Below are 9 crystals of three elements. For each, elastic constant C13, mean nearest-neighbour distance and elastic constant C33 were calculated with MACE-MPA-0, using MACE.

```
crystal    structure  C13 (GPa)  mean nearest-neighbour distance (Å)  C33 (GPa)
La3In4I       I4/mcm       31.9                                3.099     106.77
SrZnS2          R-3m       41.0                                2.726     106.23
TiTa2Ru3       P-3m1      173.3                                2.695     288.36
V6PdPt        P4/mmm      182.4                                2.619     237.47
Zr2Co3Ni        R-3m      124.0                                2.579     259.18
Mn3Co3Ni4       P4mm      112.6                                2.508     264.67
Nb3AlC2     P6_3/mmc      146.0                                2.312     363.48
HfMoN           P3m1      170.1                                2.170     363.77
NbCrN2          R-3m      223.0                                2.096     397.35
```

La3In4I has the largest mean nearest-neighbour distance in the table, 3.099 Å. The smallest mean nearest-neighbour distance belongs to NbCrN2, with 2.096 Å. Sorted by elastic constant C33, the crystals show a mostly falling mean nearest-neighbour distance. A crystal with a higher elastic constant C33 usually has a smaller mean nearest-neighbour distance. TiTa2Ru3 and Zr2Co3Ni break the trend. The elastic constant C33 is higher for TiTa2Ru3 (288.36 GPa) than for Zr2Co3Ni (259.18 GPa). The mean nearest-neighbour distance is larger for TiTa2Ru3 (2.695 Å) than for Zr2Co3Ni (2.579 Å).